The table lists the electron–phonon coupling constant and elastic constant C33 of 11 crystals of space group P-6m2 that contain tungsten. The values were calculated with PBEsol in the unnamed code.

| crystal | electron–phonon coupling λ | C33 (GPa) |
|---|---|---|
| Ta3W2N5 | 1.79 | 757 |
| TaW2N3 | 1.39 | 747 |
| Al3Ru3W2 | 1.05 | 424 |
| VWN2 | 0.40 | 855 |
| NbW2CN2 | 0.33 | 858 |
| Pt3Ru3W2 | 0.32 | 629 |
| W2P3 | 0.30 | 459 |
| NbCo6W | 0.21 | 549 |
| TaCo6W | 0.21 | 558 |
| W2SiGe | 0.19 | 409 |
| W3Mo2C5 | 0.16 | 955 |

Knowing the elastic constant C33 of a crystal in this table says little about its electron–phonon coupling constant.